For 11 crystals of space group I-4m2 that contain sulfur, the Debye temperature, elastic constant C13 and minimum optical phonon frequency were computed at the MACE-MPA-0 level in MACE and are listed here.

```
crystal	elastic Debye temperature (K)	C13 (GPa)	min. optical phonon at Γ (cm⁻¹)
MgZn4S5	337.36	57	61.4
Ga2CuPS2	337.09	58	70.6
Zn4CdS5	307.18	56	50.7
Mg3Se2S	287.89	44	74.3
Zn3Se2S	286.09	50	65.0
Zn4HgS5	283.93	56	33.3
Mg3Te2S	227.50	35	48.7
MgHg4S5	178.48	44	22.1
Cd5TeSe2S2	178.12	38	31.2
CdHg4S5	168.16	44	23.3
Hg3Te2S	146.30	32	21.7
```

On the whole, the Debye temperature tended to be higher where the minimum optical phonon frequency was higher. Comparing Mg3Se2S with MgZn4S5 gave an exception. Mg3Se2S had a higher minimum optical phonon frequency, 74.3 cm⁻¹ against 61.4 cm⁻¹, and still a Debye temperature that was lower, 287.89 K against 337.36 K. The 4 crystals that contain mercury had a mean minimum optical phonon frequency of 25.1 cm⁻¹, the others one of 57.4 cm⁻¹.